Results for crystals that contain boron: mean nearest-neighbour distance and density

Using VASP 6.6.1, the mean nearest-neighbour distance and density of 6 crystals that contain boron were calculated with SOGGA. The results are tabulated below. Unlike the other columns, the mean atomic mass follows from the formula alone.

| crystal | structure | mean atomic mass (u) | mean nearest-neighbour distance (Å) | density (g/cm³) |
|---|---|---|---|---|
| Ta3B2 | P4/mbm | 113 | 2.2320 | 15.183 |
| Hf3BN2 | Immm | 96 | 2.2790 | 13.264 |
| Mo3B2 | P4/mbm | 62 | 2.1877 | 9.229 |
| Nb3B2 | P4/mbm | 60 | 2.2167 | 8.087 |
| V3B2 | P4/mbm | 35 | 2.0754 | 6.043 |
| BP | zinc blende | 21 | 1.9529 | 3.025 |

In general, the mean nearest-neighbour distance is larger where the density is higher. An exception is seen for Ta3B2 and Hf3BN2: Ta3B2 has the higher density of the two (15.183 g/cm³ against 13.264 g/cm³), yet its mean nearest-neighbour distance is smaller (2.2320 Å against 2.2790 Å).